Data on films with (010) faces that contain oxygen: electron affinity, band gap and ionisation energy

The table below lists the electron affinity, band gap and ionisation energy of 16 films with (010) faces that contain oxygen, all calculated with HSE06@PBE in GPAW 26.7.0. The geometries were taken from an earlier relaxation with PBE.

| crystal | crystal structure | film | electron affinity (eV) | band gap (eV) | ionisation energy (eV) |
|---|---|---|---|---|---|
| TaNO(010) | P2_1/c | 10.1 Å | 2.26 | 1.7 | 4.011 |
| GeSnO4(010) | Cmmm | 6.6 Å | 6.36 | 2.7 | 9.071 |
| Zr2WO6(010) | – | 8 Å, W at the surface | 3.37 | 2.7 | 6.116 |
| Zr2SeO3(010) | – | 10 Å, Se at the surface | 3.94 | 3.0 | 6.968 |
| Li2PdO2(010) | Immm | 3.8 Å | 1.99 | 3.2 | 5.164 |
| MgZn3O4(010) | Cm | 4.9 Å | 3.75 | 3.6 | 7.317 |
| ZrGeO4(010) | Cmmm | 6.8 Å | 5.25 | 3.6 | 8.822 |
| HfGeO4(010) | Cmmm | 6.7 Å | 5.14 | 3.7 | 8.817 |
| LiPbIO(010) | C2/m | 6.1 Å | 2.60 | 3.7 | 6.344 |
| MgZnO2(010) | Pmc2_1 | 5.7 Å | 3.79 | 4.1 | 7.847 |
| TeO2(010) | P2_12_12_1 | 5.1 Å | 2.44 | 4.5 | 6.904 |
| Li2ZrO3(010) | C2/c | 9.1 Å | 1.77 | 4.9 | 6.714 |
| ZrO2(010) | Pca2_1 | 15.3 Å | 3.11 | 5.1 | 8.188 |
| ZnWO4(010) | P2/c | 5.8 Å | 3.47 | 5.2 | 8.672 |
| ZrHfO4(010) | Cmmm | 13.8 Å | 3.15 | 5.4 | 8.600 |
| SiO2(010) | Pna2_1 | 7.1 Å | 4.00 | 5.5 | 9.449 |

There is a general tendency for the electron affinity to be larger in crystals whose ionisation energy is higher. The tendency does not hold for every pair. ZrHfO4(010) has the higher ionisation energy (8.600 eV against 6.968 eV for Zr2SeO3(010)), yet its electron affinity of 3.15 eV is smaller than that of Zr2SeO3(010), at 3.94 eV.